Below are the surface energy and work function of 10 films with (110) faces that contain silver. All values were calculated with PBE, using VASP.

```
crystal          crystal structure    film  surface energy (J/m²)  work function (eV)
Al2CoAg(110)                P4/mmm   8.2 Å                  1.390                 4.7
AlNiAg(110)                   I4mm  10.6 Å                  1.230                 4.6
MnGaNiAg(110)                 P4mm   6.1 Å                  1.179                 4.3
Al2NiCu2Ag(110)               P4mm   8.6 Å                  1.086                 4.6
Al3NiAg2(110)               P4/mmm   8.4 Å                  0.983                 4.6
Ag(110)                        fcc   8.8 Å                  0.862                 4.2
MgTiTlAg(110)                F-43m  12.0 Å                  0.792                 4.1
Mg2ZnAg(110)               Heusler  11.7 Å                  0.732                 4.0
NaYInAg(110)                  P4mm   7.7 Å                  0.638                 3.4
LiAg(110)                CsCl type   9.0 Å                  0.607                 3.5
```

- The largest work function belongs to Al2CoAg(110) (4.7 eV), the smallest work function to NaYInAg(110) (3.4 eV).
- In most cases, a crystal whose work function is larger also has a higher surface energy.
- Compare Al3NiAg2(110) with MnGaNiAg(110): the work function is 4.6 eV and 4.3 eV, so Al3NiAg2(110) has the larger work function. The surface energy of Al3NiAg2(110) (0.983 J/m²) is nevertheless lower than that of MnGaNiAg(110) (1.179 J/m²).